Calculated with r2SCAN+D3(BJ)-ATM in the unnamed code, the volume per atom, density and density of states near the Fermi level of 8 crystals of two elements are summarized in the following table. Only the mean atomic mass is derived from the formula, not from the calculations.

```
crystal  structure  volume per atom (Å³)  density (g/cm³)  mean atomic mass (u)  DOS within 0.2 eV of the Fermi level (states/eV per atom)
TiS2      I4_1/amd                  19.6             3.16                 37.33                                                       0.12
TiSi          Pnma                  14.6             4.33                 37.98                                                       0.27
MoP        WC type                  14.3             7.38                 63.46                                                       0.37
AgPd          R-3m                  15.8            11.28                107.15                                                       0.44
PdPt          R-3m                  15.0            16.74                150.75                                                       1.79
CuPd          R-3m                  13.3            10.64                 84.98                                                       0.44
TiSe2     I4_1/amd                  22.3             5.10                 68.60                                                       0.26
AuPd          R-3m                  16.1            15.69                151.69                                                       0.60
```

Of all entries, PdPt has the highest density of states near the Fermi level (1.79 states/eV per atom) and TiS2 the lowest (0.12 states/eV per atom). Crystals with a higher density of states near the Fermi level tend to have a higher density as well. One departure from this trend involves TiSi and TiSe2: although the density of states near the Fermi level of TiSi is higher (0.27 states/eV per atom versus 0.26 states/eV per atom), its density, 4.33 g/cm³, is lower than that of TiSe2, 5.10 g/cm³. Separating the 4 crystals that contain palladium from the rest gives mean densities of states near the Fermi level of 0.82 states/eV per atom and 0.26 states/eV per atom, respectively.